**Crystals of four elements: computed net spin moments per atom**

We look at 7 crystals of four elements in this table. The net spin moments per atom were calculated with r2SCAN, using VASP. The crystal structures were relaxed beforehand with a different method, PBE+U. The mean atomic mass is not a calculated result. It follows from the formula.

| crystal | structure | net moment per atom (μB) | mean atomic mass (u) |
|---|---|---|---|
| LiCrSnO4 | Imma | 0.000 | 34.52 |
| KLiFeO2 | Cccm | 0.000 | 26.78 |
| Ba2NiGe2O7 | P2_12_12 | 0.167 | 49.22 |
| SrV2P4O14 | P-1 | 0.190 | 25.59 |
| Nb2Zn2Cr2O9 | P1 | 0.533 | 37.64 |
| K2LiV3F12 | R-3m | 0.333 | 25.89 |
| V2MnCu6F18 | P-3m1 | 0.185 | 32.59 |

The 3 crystals that contain lithium have a mean net spin moment per atom of 0.111 μB. For the others the mean is 0.269 μB. There is no clear link between the net spin moment per atom and the mean atomic mass here.